# Electron affinity, minimum direct gap and ionisation energy of films that contain indium

The table lists electron affinity, minimum direct gap and ionisation energy for 17 films that contain indium, calculated with r2SCAN+rVV10 in the unnamed code.

\begin{tabular}{lrrrrr}
\hline
crystal & crystal structure & film & electron affinity (eV) & minimum direct gap (eV) & ionisation energy (eV) \\
\hline
YScInN3(110) & I4mm & 4.7 Å & 2.73 & 0.933 & 3.665 \\
YSc2In2N5(010) & Imm2 & 6.9 Å & 2.84 & 1.208 & 4.049 \\
YScIn2N4(11-20) & – & 7 Å, Y at the surface & 2.79 & 1.492 & 4.254 \\
ScIn2Cu3O6(010) & C2/m & 4.9 Å & 3.67 & 0.954 & 4.561 \\
ScInN2(11-20) & – & 7 Å, Sc at the surface & 3.09 & 1.779 & 4.744 \\
In3SbAsP(100) & Imm2 & 8.7 Å & 4.00 & 0.907 & 4.906 \\
In6SbAs2P3(10-10) & P31m & 12.8 Å & 3.99 & 1.186 & 5.173 \\
ZnInAsTe(11-20) & R3m & 4.3 Å & 3.46 & 2.136 & 5.415 \\
ScAl2InO6(010) & P2\_1/c & 7.7 Å & 3.85 & 2.202 & 6.051 \\
InTlS2(100) & I4/mcm & 11.6 Å & 4.72 & 1.363 & 6.081 \\
InAgS2(010) & Pna2\_1 & 8.2 Å & 4.48 & 1.642 & 6.126 \\
AlInO3(10-10) & P6\_3/mmc & 5.6 Å & 4.13 & 2.126 & 6.255 \\
LiInSe2(010) & Pna2\_1 & 17.1 Å & 4.06 & 2.236 & 6.298 \\
ScInO3(0001) & R-3 & 14.2 Å & 2.92 & 3.494 & 6.417 \\
InGaZnO4(11-20) & R3m & 6.7 Å & 4.44 & 2.210 & 6.535 \\
InHO2(100) & Pmn2\_1 & 13.3 Å & 4.43 & 2.271 & 6.674 \\
In2O3(11-20) & R-3c & 8.3 Å & 5.73 & 1.133 & 6.865 \\
\hline
\end{tabular}

Crystals with a larger electron affinity mostly have a higher ionisation energy as well. Compare In3SbAsP(100) (electron affinity 4.00 eV, ionisation energy 4.906 eV) with ScInO3(0001) (electron affinity 2.92 eV, ionisation energy 6.417 eV). Here the crystal with the larger electron affinity has the lower ionisation energy. Electron affinity ranges from 2.73 eV for YScInN3(110) to 5.73 eV for In2O3(11-20). The 3 crystals that contain yttrium have a mean electron affinity of 2.79 eV. The others have a mean of 4.07 eV. In3SbAsP(100) and LiInSe2(010) have nearly the same electron affinity (4.00 eV and 4.06 eV) but clearly different ionisation energies (4.906 eV and 6.298 eV).